For 6 crystals of space group R-3m, the table reports the entropy at 298 K, product of resistivity and mean free path, Young's modulus and Drude plasma energy. All entries come from PBEsol calculations that we run in Quantum ESPRESSO 7.5.

```
crystal  entropy at 298 K (J/(K·mol of atoms))  resistivity × mean free path (×10⁻¹⁶ Ω m²)  Young's modulus (GPa)  Drude plasma energy (eV)
ZrTaC2                                   18.22                                      10.304                 500.20                       6.1
Ca2N                                     24.72                                      31.646                  41.67                       2.7
TiTaC2                                   16.09                                       9.374                 537.38                       6.2
Sr2N                                     33.50                                      35.529                  29.36                       2.5
AlAg                                     34.33                                       8.482                 106.80                       8.1
Zr2CN                                    17.57                                      10.415                 440.02                       6.5
```

The table spans entropy at 298 K values between 16.09 J/(K·mol of atoms), for TiTaC2, and 34.33 J/(K·mol of atoms), for AlAg. A higher entropy at 298 K mostly goes with a lower Young's modulus in this set.

ZrTaC2 and Zr2CN illustrate a departure: the entropy at 298 K is 18.22 J/(K·mol of atoms) for ZrTaC2 and 17.57 J/(K·mol of atoms) for Zr2CN, but the Young's modulus of ZrTaC2 (500.20 GPa) is higher than that of Zr2CN (440.02 GPa). We split the table into the 3 crystals that contain carbon and the others. Their mean entropy at 298 K is 17.29 J/(K·mol of atoms) and 30.85 J/(K·mol of atoms), respectively.